Entries: 15 crystals that contain yttrium. Columns: density and volume per atom, as calculated with PET-OMat-S in UPET. The atomic mass column is taken from the formula and was not calculated.

| crystal | structure | density (g/cm³) | volume per atom (Å³) | mean atomic mass (u) |
|---|---|---|---|---|
| YInPt | P-62m | 10.04 | 21.98 | 132.9 |
| YTaC2 | R-3m | 9.26 | 13.17 | 73.5 |
| TbYNi4 | F-43m | 8.72 | 15.31 | 80.4 |
| YRhRu2Si2 | Cmmm | 7.69 | 16.19 | 75.0 |
| Lu2YAlO6 | R32 | 6.92 | 13.48 | 56.2 |
| YScTa2O8 | P2 | 6.89 | 12.52 | 52.0 |
| YAgSi | P-62m | 6.18 | 20.13 | 75.0 |
| YScInN3 | P-3m1 | 6.15 | 13.07 | 48.5 |
| YNb | Cm | 6.13 | 24.64 | 90.9 |
| YScInN3 | I4mm | 6.10 | 13.19 | 48.5 |
| YScIn2N4 | P3m1 | 5.36 | 16.24 | 52.4 |
| Y2Sc3Al2InN8 | Pmm2 | 5.19 | 11.87 | 37.1 |
| Y2Sc2Al3N7 | R-3m | 4.78 | 11.09 | 31.9 |
| CeYAl4 | F-43m | 4.49 | 20.75 | 56.2 |
| YAl2N3 | Cmc2_1 | 4.06 | 12.62 | 30.8 |

Of all entries, YNb has the largest volume per atom at 24.64 Å³, while Y2Sc2Al3N7 has the smallest at 11.09 Å³. Crystals with a larger volume per atom mostly have a higher mean atomic mass. The comparison between CeYAl4 and TbYNi4 breaks the pattern. The volume per atom is 20.75 Å³ for CeYAl4 and 15.31 Å³ for TbYNi4, but the mean atomic mass of CeYAl4, 56.2 u, is lower than the 80.4 u found for TbYNi4. Mean volume per atom: 13.00 Å³ for the 6 crystals that contain scandium, 17.59 Å³ for the rest.